# Crystals that contain copper: minimum direct gaps

We calculated the minimum direct gaps of 7 crystals that contain copper with PBEsol, using GPAW 26.7.0, and the results are listed below. All structures used here were first relaxed with PBE. Unlike the other columns, the mean atomic mass is taken from the formula and not from the calculations.

| crystal | mean atomic mass (u) | minimum direct gap (eV) |
|---|---|---|
| AlInCu2O4 (P-3m1) | 41.6 | 1.107 |
| AlGa3Cu4O8 (P-3m1) | 38.6 | 1.543 |
| CuAgBr2 (P3m1) | 82.8 | 0.278 |
| Cu2O (Pn-3m) | 47.7 | 0.441 |
| CuScO2 (P6_3/mmc) | 35.1 | 2.336 |
| GaCuTeS (I2_12_12_1) | 73.2 | 0.147 |
| GaCuPCl (I2_12_12_1) | 49.9 | 0.964 |

The minimum direct gap ranges from 0.147 eV for GaCuTeS up to 2.336 eV for CuScO2. Crystals with a larger minimum direct gap tend to have a lower mean atomic mass, though not in every case. Compare CuAgBr2 with GaCuTeS: CuAgBr2 has a larger minimum direct gap (0.278 eV versus 0.147 eV), and still its mean atomic mass of 82.8 u is higher than the 73.2 u of GaCuTeS. Taking only the 4 crystals that contain oxygen, the mean minimum direct gap comes to 1.357 eV. The rest of the table gives 0.463 eV.